Using VASP 6.6.1 with r2SCAN, I calculated the electron affinity, minimum direct gap and ionisation energy of 10 films that contain scandium, as listed below. The crystal structures had been relaxed with PBEsol before these calculations.

| crystal | crystal structure | film | electron affinity (eV) | minimum direct gap (eV) | ionisation energy (eV) |
|---|---|---|---|---|---|
| ScGaInN3(11-20) | P3m1 | 9.5 Å | 4.353 | 0.225 | 4.58 |
| LiScTe2(11-20) | R3m | 9.2 Å | 3.893 | 1.076 | 4.97 |
| Sc2TeSeO(11-20) | R3m | 5.5 Å | 3.610 | 1.759 | 5.27 |
| ScN(001) | rock salt | 8.9 Å | 3.242 | 0.394 | 3.64 |
| ScInSO(11-20) | – | 7 Å, O at the surface | 3.099 | 1.765 | 4.64 |
| YScIn2N4(110) | – | 9 Å, Y at the surface | 3.053 | 0.405 | 3.30 |
| Sc2GaN3(001) | I4/mmm | 13.2 Å | 2.912 | 0.660 | 3.57 |
| Y2Sc3N5(010) | Immm | 7.0 Å | 2.856 | 0.566 | 3.42 |
| Y2ScAlN4(010) | C2/m | 8.1 Å | 2.153 | 0.939 | 3.09 |
| ScAl2InN4(010) | – | 12 Å, Sc at the surface | 2.075 | 1.590 | 3.67 |

The lowest ionisation energy belonged to Y2ScAlN4(010) (3.09 eV) and the highest ionisation energy to Sc2TeSeO(11-20) (5.27 eV). Crystals with a higher ionisation energy mostly had a larger electron affinity as well. One exception was ScAl2InN4(010): its ionisation energy was higher than that of YScIn2N4(110) (3.67 eV against 3.30 eV), yet its electron affinity was smaller (2.075 eV against 3.053 eV). For the 7 crystals that contain nitrogen, the ionisation energy averaged 3.61 eV, compared with 4.96 eV for the remaining ones.